## Mean nearest-neighbour distance and refractive index in crystals of space group R-3c

I calculated the mean nearest-neighbour distance and refractive index of 11 crystals of space group R-3c with r2SCAN, using the unnamed code, and the table lists the results.

```
crystal,mean nearest-neighbour distance (Å),long-wavelength refractive index
ScF3,2.02,1.457
InF3,2.08,1.492
MgCO3,1.45,1.632
CdCO3,1.49,1.769
Y2O3,2.24,1.965
YAlO3,1.96,1.987
YGaO3,2.01,2.063
BaSnO3,2.24,2.085
LaGaO3,2.07,2.156
TaAgO3,2.08,2.438
TaHO3,1.57,2.445
```

I find no clear connection between refractive index and mean nearest-neighbour distance among these crystals.